**Results for phosphorus-doped crystals that contain nitrogen: substitution energy and gap between filled and empty levels**

Each of the 8 phosphorus-doped crystals that contain nitrogen in the table was calculated with r2SCAN in the unnamed code, and the table gives the resulting substitution energy and gap between filled and empty levels.

```
crystal        crystal structure                                                              defect  substitution energy (eV)  gap between filled and empty levels (eV)
AlGa3In2N6                  P3m1                                           P-doped, cell of 48 atoms                       1.8                                     0.781
Zn3N2                       Ia-3                                           P-doped, cell of 40 atoms                       0.0                                     0.149
AgBC4N4                    P-43m                                           P-doped, cell of 40 atoms                       1.5                                     3.823
GaInN2                        Cm                                           P-doped, cell of 36 atoms                       1.5                                     0.490
Ba3SrH6Se12N2                P-6                                           P-doped, cell of 24 atoms                       0.6                                     0.378
ScAlGa4N6                     Cm                                           P-doped, cell of 36 atoms                       3.8                                     2.240
BC2N                      P222_1  P-doped, −0.8% biaxial strain in the (010) plane, cell of 32 atoms                       4.2                                     1.701
InN                     wurtzite                                           P-doped, cell of 48 atoms                       0.2                                     0.000
```

As a rule, though not without exceptions, the gap between filled and empty levels is larger for crystals whose substitution energy is higher. The tendency does not hold for P-doped BC2N and P-doped AgBC4N4. Although the substitution energy of P-doped BC2N is higher (4.2 eV compared with 1.5 eV), its gap between filled and empty levels of 1.701 eV is smaller than the 3.823 eV of P-doped AgBC4N4. The largest gap between filled and empty levels in the table belongs to P-doped AgBC4N4 (3.823 eV), the smallest to P-doped InN (0.000 eV).

The defects are neutral, and their energies are for atoms exchanged with the pure elements.